Crystals that contain indium and their calculated formation energy, band gap and mean nearest-neighbour distance

The table below lists the formation energy, band gap and mean nearest-neighbour distance of 9 crystals that contain indium, as calculated with r2SCAN in the unnamed code. Unlike the other columns, the mean atomic mass comes from the formula of each crystal rather than from the calculations.

```
crystal              mean atomic mass (u)  formation energy (eV/atom)  band gap (eV)  mean nearest-neighbour distance (Å)
MgIn2S4 (spinel)                     54.6                     −1.0673            2.2                                 2.52
ScIn3C3 (P-6m2)                      60.8                      0.8519            0.0                                 2.17
YInP2 (P4/mmm)                       66.4                     −0.9063            0.0                                 2.80
LiIn2CuSe4 (I-4)                     77.0                     −0.8014            0.8                                 2.49
GaInAs2 (Amm2)                       83.6                     −0.4058            0.3                                 2.51
In2AsP (R3m)                         83.9                     −0.3795            0.5                                 2.58
AlIn3As4 (P-43m)                     83.9                     −0.4440            0.7                                 2.54
La4MgIn3Ag8 (Pm-3m)                 111.7                     −0.3647            0.0                                 3.11
InAu2Pd (P3m1)                      153.8                     −0.1350            0.0                                 2.77
```

The two properties tend to move in opposite directions: where the formation energy is higher, the band gap is usually smaller. One exception is In2AsP compared with YInP2. Although the formation energy of In2AsP is higher, at −0.3795 eV/atom against −0.9063 eV/atom, its band gap of 0.5 eV is larger than the 0.0 eV of YInP2.